### Computed net spin moments per atom of crystals of space group P6/mmm that contain tin

Gathered in the table are 10 crystals of space group P6/mmm that contain tin, together with their net spin moments per atom as calculated with VASP 6.6.1 using PBEsol. The column of mean atomic masses derives from the formulas and not from the calculations.

| crystal | mean atomic mass (u) | net moment per atom (μB) |
|---|---|---|
| YRu3Sn2 | 104.92 | 0.093 |
| RuSn | 109.89 | 0.209 |
| CoRuSn2 | 99.36 | 0.226 |
| FePdSn2 | 99.92 | 0.499 |
| MnCoSn2 | 87.82 | 0.510 |
| YMn6Sn6 | 86.98 | 0.956 |
| LuMn6Sn6 | 93.60 | 0.976 |
| ZrMn6Sn6 | 87.16 | 0.982 |
| MgMn6Sn6 | 82.01 | 1.019 |
| MnSn | 86.82 | 1.068 |

In most of these crystals a larger net spin moment per atom is matched by a lower mean atomic mass, although this holds as a tendency rather than a rule. One departure from the trend concerns RuSn and YRu3Sn2. Although the net spin moment per atom of RuSn is larger, at 0.209 μB compared with 0.093 μB, its mean atomic mass is higher, 109.89 u against 104.92 u. YRu3Sn2 has the smallest net spin moment per atom in the table, 0.093 μB, whereas that of MnSn, 1.068 μB, is the largest.